Listed below are 9 crystals of space group P3m1 together with their density, volume per atom and formation energy, as calculated with rev-vdW-DF2 using VASP. Unlike the other columns, the mean atomic mass is obtained from the formula rather than from the calculations.

| crystal | density (g/cm³) | volume per atom (Å³) | formation energy (eV/atom) | mean atomic mass (u) |
|---|---|---|---|---|
| In3B3PN5 | 5.8 | 11.4 | 0.03 | 40 |
| HfPtS4 | 6.7 | 20.9 | −1.09 | 84 |
| W2Sn3Se5S5 | 6.3 | 22.4 | −0.34 | 85 |
| NbMoTe2SeS | 6.8 | 22.7 | −0.60 | 93 |
| ZrMoSn2Se4S4 | 5.2 | 23.3 | −0.68 | 72 |
| GaGe2SbSe5 | 5.7 | 23.5 | −0.30 | 81 |
| Al2TeSe | 3.8 | 28.1 | −0.53 | 65 |
| GaInTeSe | 5.3 | 30.4 | −0.37 | 98 |
| Sr3SnI8 | 4.4 | 44.0 | −1.72 | 116 |

For most pairs of crystals, the one with the larger volume per atom has the lower density. One counterexample is NbMoTe2SeS, whose volume per atom of 22.7 Å³ is larger than that of In3B3PN5 (11.4 Å³). Its density of 6.8 g/cm³ is nevertheless higher than the 5.8 g/cm³ found for In3B3PN5. The greater density of NbMoTe2SeS relative to In3B3PN5 comes from the mean atomic mass alone: 93 u for NbMoTe2SeS and 40 u for In3B3PN5. This outweighs the larger volume per atom of NbMoTe2SeS. With 44.0 Å³, the volume per atom of Sr3SnI8 is the largest in the table. That of In3B3PN5, 11.4 Å³, is the smallest.